### Crystals with the cubic Laves structure that contain zinc and their calculated lattice parameter a, formation energy, minimum optical phonon frequency and maximum zone-centre phonon frequency without LO shift

Using PET-MAD-S 1.6 in UPET, we obtain the lattice parameter a, formation energy, minimum optical phonon frequency and maximum zone-centre phonon frequency without LO shift of 7 crystals with the cubic Laves structure that contain zinc. The table below lists the results.

```
crystal  a (Å)  formation energy (eV/atom)  min. optical phonon at Γ (cm⁻¹)  max. phonon at Γ, no LO shift (cm⁻¹)
SrZn2     8.14                      -0.180                               52                                135.03
ZnAu2     7.66                       0.132                              -62                                245.95
MgZn2     7.27                      -0.175                               75                                278.27
HfZn2     7.26                      -0.271                               98                                279.43
Zn2Si     7.14                       0.430                             -121                                311.31
NbZn2     7.08                      -0.255                              101                                320.55
TaZn2     7.04                      -0.174                              107                                331.87
```

The lattice parameter a ranges from 7.04 Å for TaZn2 to 8.14 Å for SrZn2. The sequence by maximum zone-centre phonon frequency without LO shift runs exactly against the sequence by lattice parameter a for all crystals in the table.

In the table, a negative frequency denotes an imaginary frequency, and an imaginary frequency shows that the structure is not stable in this form.